Here we give calculated change in volume per atom and density of states near the Fermi level for 12 point defects in crystals that contain carbon. All values come from PBE+D3(BJ) runs in CP2K.

\begin{tabular}{lrrrr}
\hline
crystal & crystal structure & defect & change in volume (\%) & DOS within 0.4 eV of the Fermi level (states/eV per atom) \\
\hline
Si3GeC2 & P3m1 & Sb-doped, cell of 24 atoms & 1.98 & 0.18 \\
Si5Ge2C3 & I-4m2 & 6.67\% N & 0.31 & 0.21 \\
Si4PbC5 & R3m & Ge-doped, cell of 40 atoms & 0.80 & 0.03 \\
Si2Ge3C & P3m1 & Sb-doped, cell of 24 atoms & 3.35 & 0.14 \\
Si2Ge2C & R3m & 25\% Ga & 0.85 & 0.19 \\
LiC6 & P6/mmm & 8.33\% B & 4.24 & 0.11 \\
Si3Ge2C & I-4m2 & P-doped, cell of 30 atoms & 3.26 & 0.14 \\
Si2GeC & Cm & 12.5\% N & 0.44 & 0.12 \\
Ge3C & P3m1 & Bi-doped, cell of 32 atoms & 1.29 & 0.24 \\
SiC & I4/mmm & B-doped, +2\% biaxial strain in the (001) plane, cell of 32 atoms & 0.72 & 0.16 \\
Si3Ge4Sn3C2 & Pmm2 & 25\% As & 0.85 & 0.26 \\
SnGeSiC & R3m & Sb-doped, cell of 28 atoms & 0.92 & 0.13 \\
\hline
\end{tabular}

In this table, change in volume per atom and density of states near the Fermi level show no clear relation.